**Indium vacancies in crystals that contain antimony compared by maximum shift of a host atom and outward shift of the neighbours**

Below are maximum shift of a host atom and outward shift of the neighbours of 16 indium vacancies in crystals that contain antimony, calculated with PBE using VASP 6.6.1.

| crystal | crystal structure | defect | max. shift of a host atom (Å) | mean outward shift of neighbours (Å) |
|---|---|---|---|---|
| AlGaIn4Sb6 | Pm | In vacancy (site 4 of 4), cell of 23 atoms | 0.365 | -0.274 |
| GaIn2Sb2As | P3m1 | In vacancy (next to 3 As and 1 Sb), cell of 23 atoms | 0.300 | -0.273 |
| GaIn3Sb2As2 | R3m | In vacancy (next to 3 As and 1 Sb), cell of 31 atoms | 0.570 | -0.321 |
| InSb | wurtzite | In vacancy, cell of 35 atoms | 0.436 | -0.352 |
| Al2In3Sb2As3 | R3m | In vacancy (next to 3 As and 1 Sb), cell of 29 atoms | 0.515 | -0.326 |
| InBSbP | R3m | In vacancy, cell of 27 atoms | 0.372 | -0.337 |
| In6SbAs4P | Pm | In vacancy (next to 2 As and 2 P), cell of 23 atoms | 0.315 | -0.174 |
| GaIn4Sb5 | I-4 | In vacancy, cell of 29 atoms | 0.471 | -0.368 |
| GaInSb2 | R3m | In vacancy, cell of 27 atoms | 0.530 | -0.441 |
| AlInSbAs | Pmm2 | In vacancy, cell of 31 atoms | 0.536 | -0.364 |
| In2BiSbTe6 | – | In vacancy (site 2 of 2), sheet, cell of 19 atoms | 2.587 | -0.456 |
| In4Sb3As | P-43m | In vacancy, cell of 31 atoms | 0.455 | -0.400 |
| In6Sb5As | P-4m2 | In vacancy (site 1 of 3), cell of 23 atoms | 0.385 | -0.266 |
| Al3In3Sb4P2 | P3m1 | In vacancy (next to 4 Sb), cell of 35 atoms | 0.525 | -0.503 |
| GaIn2SbAs2 | P3m1 | In vacancy (next to 4 As), cell of 23 atoms | 0.319 | -0.296 |
| Ga3In2Sb5 | R3m | In vacancy (site 2 of 2), cell of 29 atoms | 0.546 | -0.476 |

A larger outward shift of the neighbours usually goes with a smaller maximum shift of a host atom. The In vacancy in GaIn3Sb2As2 breaks the pattern relative to the In vacancy in In4Sb3As, with a larger outward shift of the neighbours (-0.321 Å vs -0.400 Å) but a larger maximum shift of a host atom (0.570 Å vs 0.455 Å). The In vacancy in In2BiSbTe6 has the largest maximum shift of a host atom (2.587 Å), the In vacancy in GaIn2Sb2As the smallest (0.300 Å).